**Band gaps for a set of crystals that contain caesium**

We consider 11 crystals that contain caesium. Their band gaps, given in the table, are results of WC calculations carried out in FLEUR MaX-R8.1. All structures entered the calculations in the form obtained from an earlier relaxation with r2SCAN. The column of mean atomic masses is derived from the formulas and not from the calculations.

| crystal | mean atomic mass (u) | band gap (eV) |
|---|---|---|
| Cs2AgAsBr6 (Fm-3m) | 92.8 | 0.67 |
| Cs3CuO (P6_3/mmc) | 95.7 | 1.49 |
| CsCaF3 (cubic perovskite) | 46.0 | 7.00 |
| CsGeI3 (R3m) | 117.2 | 0.91 |
| Cs2PdI6 (I4/mmm) | 126.0 | 0.50 |
| CsPbCl3 (cubic perovskite) | 89.3 | 1.95 |
| CsCaBr3 (cubic perovskite) | 82.5 | 4.33 |
| Cs2IBr (P4/mmm) | 118.2 | 3.60 |
| Cs2SnBr6 (Fm-3m) | 96.0 | 1.38 |
| Cs3Bi (Fm-3m) | 151.9 | 0.24 |
| Cs2SnBr3Cl3 (R3m) | 81.2 | 1.85 |

Of the crystals in the table, CsCaF3 has the largest band gap, at 7.00 eV, and Cs3Bi the smallest, at 0.24 eV. The band gap and the mean atomic mass tend to move in opposite directions: where the band gap is larger, the mean atomic mass is mostly lower. One exception is Cs2IBr. Its band gap of 3.60 eV exceeds the 0.67 eV of Cs2AgAsBr6, while its mean atomic mass, at 118.2 u, is higher than that of Cs2AgAsBr6, at 92.8 u. It is well known that WC tends to give band gaps smaller than those measured.